**Table of change in volume per atom, substitution energy and distance to the site's neighbours for sodium-doped crystals that contain oxygen**

For each of the 13 sodium-doped crystals that contain oxygen below, the change in volume per atom, substitution energy and distance to the site's neighbours were calculated with MACE-MPA-0, using MACE.

```
crystal     crystal structure                      defect  change in volume (%)  substitution energy (eV)  mean distance to neighbours (Å)
Si2N2O                 Cmc2_1  Na-doped, cell of 30 atoms                   1.1                      7.75                           2.3444
TiO2                 I4_1/amd  Na-doped, cell of 54 atoms                   2.0                      7.56                           2.2966
Ba2MgB6O12                R-3  Na-doped, cell of 42 atoms                   0.6                      4.14                           2.9026
BaSrTi2O6                P4mm  Na-doped, cell of 40 atoms                   0.0                      3.82                           2.8418
Mg4SiGeO8                Ima2  Na-doped, cell of 28 atoms                   2.5                      3.53                           2.2343
MgO2                     Pa-3  Na-doped, cell of 48 atoms                   1.5                      3.39                           2.3260
InGaZnO4                  R3m  Na-doped, cell of 49 atoms                   0.3                      2.34                           2.3865
Sr2TiNbO6                I4/m  Na-doped, cell of 30 atoms                  -0.9                      1.58                           2.8534
ZnO                  wurtzite  Na-doped, cell of 36 atoms                   1.1                      0.43                           2.2077
KCaCO3F                 P-6m2  Na-doped, cell of 28 atoms                  -2.1                      0.37                           2.8034
LiNbO3                    R-3  Na-doped, cell of 40 atoms                   1.9                      0.32                           2.3404
K2TaNbO6                Fm-3m  Na-doped, cell of 30 atoms                  -0.6                      0.16                           2.8385
KLaHf2O6                I-42m  Na-doped, cell of 40 atoms                  -0.6                      0.11                           3.1535
```

Of the crystals listed, Na-doped Mg4SiGeO8 has the largest change in volume per atom (2.5 %) and Na-doped KCaCO3F the smallest (-2.1 %). On the whole, the change in volume per atom tends to be smaller where the distance to the site's neighbours is larger. Compare Na-doped Ba2MgB6O12 and Na-doped KCaCO3F: the distance to the site's neighbours is larger for Na-doped Ba2MgB6O12 (2.9026 Å as opposed to 2.8034 Å), yet the change in volume per atom of Na-doped Ba2MgB6O12 is larger, at 0.6 % against -2.1 %. Splitting the table, the 3 crystals that contain potassium give a mean change in volume per atom of -1.1 %, while the others give 1.0 %. The energies listed are for neutral defects, and the atoms removed or added are exchanged with the pure elements.